The following table contains maximum zone-centre phonon frequency without LO shift and estimated Vickers hardness for 8 crystals of three elements. The values were calculated with UPET at the PET-OMAD-S level.

```
crystal           max. phonon at Γ, no LO shift (cm⁻¹)  estimated Vickers hardness (GPa)
GaIn5Sb6 (P3m1)                                    196                              2.91
In5Sb4P (R3m)                                      295                              3.07
Al4SbAs3 (P3m1)                                    358                              4.73
Si2GeSn (P-4m2)                                    369                              5.46
Si4Ge5Sn (I-4m2)                                   390                              5.58
Si5GeSn2 (Cmm2)                                    451                              5.13
InAlN2 (P3m1)                                      702                             10.67
GaB2P3 (I-4m2)                                     721                             11.87
```

The maximum zone-centre phonon frequency without LO shift ranges from 196 cm⁻¹ for GaIn5Sb6 to 721 cm⁻¹ for GaB2P3. Where the maximum zone-centre phonon frequency without LO shift is higher, the estimated Vickers hardness is, as a rule, higher too. An exception is formed by Si5GeSn2 and Si2GeSn: the maximum zone-centre phonon frequency without LO shift of Si5GeSn2 (451 cm⁻¹) is higher than that of Si2GeSn (369 cm⁻¹), yet its estimated Vickers hardness (5.13 GPa) is lower than that of Si2GeSn (5.46 GPa). A mean maximum zone-centre phonon frequency without LO shift of 283 cm⁻¹ is found for the 3 crystals that contain antimony, compared with 527 cm⁻¹ for the remainder.